# Computed elastic constant C33, transverse speed of sound and elastic constant C44 for crystals of space group I4_1/amd

For 12 crystals of space group I4_1/amd we calculated the elastic constant C33, transverse speed of sound and elastic constant C44 with PET-OMat-S, using UPET. The results are collected in the table below.

```
crystal   C33 (GPa)  transverse speed of sound (km/s)  C44 (GPa)
TiB           384.7                             6.008      172.5
Si2Ge         130.8                             4.086       67.5
ScCd2          62.4                             1.657       24.3
Si2Sn         100.3                             3.193       50.1
HfCuN2        156.1                             2.816       63.6
TiSiS4        228.3                             3.751       47.8
Co3Ni2Pt      247.4                             2.848      135.3
YScN2         344.1                             5.001      130.6
MoB           481.8                             4.411      169.2
TaVC2         596.5                             4.174      155.1
HfCdN2        185.7                             2.845       92.5
WB            534.0                             3.349      181.5
```

The highest elastic constant C44 in the table is that of WB (181.5 GPa), and the lowest is that of ScCd2 (24.3 GPa). The elastic constant C44 and the elastic constant C33 broadly increase together across the table. This tendency is not without exceptions. Si2Ge has a higher elastic constant C44 than TiSiS4 (67.5 GPa against 47.8 GPa), yet its elastic constant C33 is lower (130.8 GPa against 228.3 GPa). TiB also departs from the trend when compared with TaVC2, as it combines a higher elastic constant C44 (172.5 GPa versus 155.1 GPa) with a lower elastic constant C33 (384.7 GPa versus 596.5 GPa). Separating the table into the 3 crystals that contain boron and the others gives mean elastic constants C44 of 174.4 GPa and 85.2 GPa respectively.